# Crystals of space group Fd-3m compared by formation energies

The table below lists the formation energies of 8 crystals of space group Fd-3m, calculated with LDA in Quantum ESPRESSO. The column for the mean atomic mass is taken from the formula rather than from the calculations.

| crystal | formation energy (eV/atom) | mean atomic mass (u) |
|---|---|---|
| PdPt | -0.03 | 151 |
| NaAg3S2 | -0.37 | 68 |
| V2C | -0.42 | 38 |
| AgSbO3 | -1.18 | 56 |
| Si3N4 | -1.42 | 20 |
| RbW2O6 | -2.45 | 61 |
| RbNb2O6 | -2.64 | 41 |
| SiO2 | -3.13 | 20 |

PdPt has the highest formation energy in the table, at -0.03 eV/atom, and SiO2 the lowest, at -3.13 eV/atom. The mean atomic mass mostly rises along with the formation energy. It does not hold for V2C and RbW2O6. Here the crystal with the higher formation energy, V2C (-0.42 eV/atom against -2.45 eV/atom), is also the one whose mean atomic mass is lower (38 u against 61 u). The same break in the trend shows up for Si3N4 and RbNb2O6. Although Si3N4 has the higher formation energy of the two (-1.42 eV/atom versus -2.64 eV/atom), its mean atomic mass (20 u) is lower than that of RbNb2O6 (41 u). The 4 crystals that contain oxygen have a mean formation energy of -2.35 eV/atom, the others one of -0.56 eV/atom.